## Lanthanum vacancies: outward shift of the neighbours and defect formation energy

Here are the outward shift of the neighbours and defect formation energy of 10 lanthanum vacancies, as obtained from PET-OMAD-S calculations with UPET 0.3.1.

```
crystal   crystal structure                                                               defect  mean outward shift of neighbours (Å)  defect formation energy (eV)
La5Sb3             P6_3/mcm                           La vacancy (8-fold site), cell of 31 atoms                                 0.029                          −0.3
LaBi              rock salt                                         La vacancy, cell of 31 atoms                                 0.019                           1.5
La8Pt5Ir                I-4                          La vacancy (next to 3 Pt), cell of 27 atoms                                 0.418                           1.8
LaScIr4               F-43m                                         La vacancy, cell of 23 atoms                                −0.180                           3.1
LaInPt4               I-4m2  La vacancy, +1% biaxial strain in the (001) plane, cell of 23 atoms                                −0.183                           3.6
LaIr3B2              P6/mmm                                         La vacancy, cell of 35 atoms                                −0.031                           3.6
LaAgSb2              P4/nmm                                         La vacancy, cell of 31 atoms                                −0.039                           4.1
LaPt2Si                R-3m                                         La vacancy, cell of 31 atoms                                 0.005                           4.2
LaPt3Si                P4mm                                         La vacancy, cell of 29 atoms                                −0.031                           4.5
La2BiO2              I4/mmm                                         La vacancy, cell of 24 atoms                                 0.173                           6.5
```

The La vacancy in La5Sb3 sits at the low end with a defect formation energy of −0.3 eV, and the La vacancy in La2BiO2 at the high end with 6.5 eV. Sorting by outward shift of the neighbours does not put the defect formation energy in any recognizable order. All defects here are neutral. Their energies refer to atoms exchanged with the pure elements.